**Calculated defect formation energy, outward shift of the neighbours and gap between filled and empty levels for point defects in crystals that contain molybdenum**

I calculated the defect formation energy, outward shift of the neighbours and gap between filled and empty levels for 15 point defects in crystals that contain molybdenum with r2SCAN+rVV10, using the unnamed plane-wave code, and put the results in the table below.

| crystal | crystal structure | defect | defect formation energy (eV) | mean outward shift of neighbours (Å) | gap between filled and empty levels (eV) |
|---|---|---|---|---|---|
| WMoTe2S2 | P-6m2 | W vacancy, −1.6% biaxial strain in the (0001) plane, cell of 23 atoms | 2.22 | -0.10 | 0.00 |
| MoTeS | Cm | S vacancy (site 2 of 3), cell of 26 atoms | 3.26 | 0.00 | 0.47 |
| MoO3 | P2_1/m | Mo vacancy, cell of 31 atoms | 3.15 | -0.56 | 0.69 |
| WMoSe2S2 | P3m1 | S-on-Se antisite (site 3 of 4), cell of 36 atoms | -0.61 | -0.03 | 0.57 |
| Mo4Te4Se3S | P3m1 | Te-on-Se antisite (site 2 of 3), cell of 48 atoms | 0.60 | 0.06 | 0.24 |
| WMoTe3S | P3m1 | Te vacancy (site 3 of 3), cell of 23 atoms | 2.90 | -0.07 | 0.00 |
| Mo2Te3Se | P3m1 | Te vacancy (site 2 of 3), cell of 23 atoms | 2.98 | -0.04 | 0.00 |
| Mo2TeS3 | P3m1 | S vacancy (site 1 of 3), cell of 23 atoms | 3.50 | -0.03 | 0.00 |
| MoS2 | P6_3/mmc | S vacancy, +0.75% biaxial strain in the (0001) plane, cell of 23 atoms | 1.77 | -0.03 | 0.28 |
| Mo2TeSeS2 | P3m1 | Se vacancy (site 2 of 2), cell of 35 atoms | 3.13 | -0.02 | 0.00 |
| WMo3Te7S | Cm | Te vacancy (site 3 of 7), cell of 23 atoms | 3.23 | -0.10 | 0.04 |
| Mo4Te5S3 | Cm | Te vacancy (site 2 of 5), cell of 23 atoms | 2.80 | -0.07 | 0.04 |
| W2Mo2Te5Se2S | Cm | Te vacancy (site 5 of 5), cell of 23 atoms | 2.46 | -0.11 | 0.41 |
| W3MoTe4Se4 | Pm | W-on-Te antisite (site 4 of 4), cell of 24 atoms | 4.27 | -0.02 | 0.04 |
| Ba3SrMo4O16 | P1 | O vacancy (site 16 of 16), cell of 23 atoms | 5.40 | 0.07 | 1.60 |

I don't see any clear relation between the outward shift of the neighbours and the defect formation energy in this table. The O vacancy in Ba3SrMo4O16 has the largest outward shift of the neighbours in the table (0.07 Å), and the Mo vacancy in MoO3 has the smallest outward shift of the neighbours (-0.56 Å).